None of the values in this table are measured. The outward shift of the neighbours, maximum shift of a host atom and defect formation energy of these 9 tellurium vacancies come from PBE calculations carried out in Quantum ESPRESSO.

<table>
<tr><th>crystal</th><th>crystal structure</th><th>defect</th><th>mean outward shift of neighbours (Å)</th><th>max. shift of a host atom (Å)</th><th>defect formation energy (eV)</th></tr>
<tr><td>Cs4CdHgTe2</td><td>R-3m</td><td>Te vacancy, −2% biaxial strain in the (0001) plane, cell of 31 atoms</td><td>0.02</td><td>0.176</td><td>3.0</td></tr>
<tr><td>Cr2TeSe</td><td>P-3m1</td><td>Te vacancy, cell of 31 atoms</td><td>0.06</td><td>0.160</td><td>2.6</td></tr>
<tr><td>Sc2TeSe2</td><td>–</td><td>Te vacancy, sheet, cell of 34 atoms</td><td>0.20</td><td>0.201</td><td>2.4</td></tr>
<tr><td>Zn6Te2Se3S</td><td>P3m1</td><td>Te vacancy (site 1 of 2), cell of 35 atoms</td><td>-0.22</td><td>0.813</td><td>2.4</td></tr>
<tr><td>Cd4Te2SeS</td><td>P3m1</td><td>Te vacancy (site 1 of 2), cell of 31 atoms</td><td>-0.23</td><td>0.821</td><td>2.3</td></tr>
<tr><td>Cd2TeSe</td><td>R3m</td><td>Te vacancy (site 2 of 2), cell of 31 atoms</td><td>-0.12</td><td>1.240</td><td>2.3</td></tr>
<tr><td>PbTe</td><td>rock salt</td><td>Te vacancy, cell of 31 atoms</td><td>-0.12</td><td>0.562</td><td>2.0</td></tr>
<tr><td>PtTe</td><td>R-3m</td><td>Te vacancy, −1% biaxial strain in the (0001) plane, cell of 27 atoms</td><td>-0.05</td><td>0.152</td><td>1.8</td></tr>
<tr><td>MgPbTeSe</td><td>R3m</td><td>Te vacancy, cell of 27 atoms</td><td>-0.08</td><td>0.401</td><td>1.6</td></tr>
</table>

The largest outward shift of the neighbours in the table belongs to the Te vacancy in Sc2TeSe2, at 0.20 Å, and the smallest to the Te vacancy in Cd4Te2SeS, at -0.23 Å. In most cases, going to a crystal with a larger maximum shift of a host atom brings a smaller outward shift of the neighbours. A counterexample is the Te vacancy in Sc2TeSe2, which has a larger maximum shift of a host atom than the Te vacancy in PtTe (0.201 Å against 0.152 Å) and still an outward shift of the neighbours that is larger (0.20 Å against -0.05 Å).

All defects here are neutral. Their energies refer to atoms exchanged with the pure elements.